A table of volume per atom and net spin moment per atom for crystals that contain nickel

Let me start with what is in the table: 17 crystals that contain nickel and their volume per atom and net spin moment per atom, each value from a VASP 6.6.1 calculation with PBEsol.

```
crystal       structure  volume per atom (Å³)  net moment per atom (μB)
TiAl8CoNi4         P2/m                 13.49                       0.1
ZnNi12Ge3         Im-3m                 10.95                       0.1
Ca2CdNiO6        P4/mmm                 12.28                       0.2
NiPd2Pt2Ge         Pmmm                 15.64                       0.2
NiAgO2             R-3m                 11.10                       0.2
MnNi2Pt3Ru2        Cmmm                 13.12                       0.3
NiAsO3              R3c                 10.35                       0.3
TiNi2SnO6            R3                 10.42                       0.4
FeNiSbBr           P3m1                 17.36                       0.5
Cr2NiS4          spinel                 15.52                       0.6
Co5NiRu2         P4/mmm                 11.07                       0.8
MnNiSi             Pnma                 11.49                       0.9
MnNi6Pt            Pmm2                 11.30                       0.9
FeNiPt2           P-6m2                 13.26                       1.0
Co5Ni2Pt3        P4/mmm                 11.98                       1.1
Co4NiPt2           C2/m                 11.93                       1.2
Mn2Fe3Ni3Pd2       P4mm                 12.16                       1.8
```

- Of all the crystals here, FeNiSbBr gives the largest volume per atom, 17.36 Å³, and NiAsO3 the smallest volume per atom, 10.35 Å³.
- As for volume per atom and net spin moment per atom, I can't see a clear link between them in these numbers.
- Similar volume per atom doesn't mean similar net spin moment per atom, as ZnNi12Ge3 (10.95 Å³) and Co5NiRu2 (11.07 Å³) show with a net spin moment per atom of 0.1 μB and 0.8 μB respectively.